**Computed formation energies for crystals that contain arsenic**

Listed below are the formation energies of 12 crystals that contain arsenic, as calculated with PBE in VASP. The mean atomic mass is not a result of the calculations. It follows directly from the chemical formula.

| crystal | structure | formation energy (eV/atom) | mean atomic mass (u) |
|---|---|---|---|
| KNaTaAsO6 | F-43m | -1.97 | 41.40 |
| AlGaAsN | Pm | -0.39 | 46.41 |
| Ga4As3F3 | C2 | -1.01 | 56.07 |
| AlGa7As6N2 | R3m | -0.19 | 62.04 |
| Mg2CdAs2 | P-4m2 | -0.36 | 62.17 |
| Tb2Cr6AsP4 | I4/mmm | -0.55 | 63.74 |
| Ti2GaAs3 | P-6m2 | -0.51 | 65.04 |
| BaMn9As5 | P6_3/mmc | -0.21 | 67.09 |
| AlIn4As2N3 | R3m | 0.03 | 67.81 |
| Al3BiAs2 | P3m1 | -0.24 | 73.30 |
| Ga2InAs3 | Imm2 | -0.30 | 79.84 |
| Ga2InBiAs2 | P3m1 | -0.11 | 102.18 |

A higher mean atomic mass usually goes with a higher formation energy in this table, with some exceptions. Against this tendency, Ti2GaAs3 has a higher mean atomic mass than AlGa7As6N2 (65.04 u against 62.04 u) but a lower formation energy (-0.51 eV/atom against -0.19 eV/atom). For the crystals that contain indium, 3 in number, the mean formation energy is -0.13 eV/atom. The rest come to -0.60 eV/atom. Of all entries, AlIn4As2N3 has the highest formation energy (0.03 eV/atom) and KNaTaAsO6 the lowest (-1.97 eV/atom).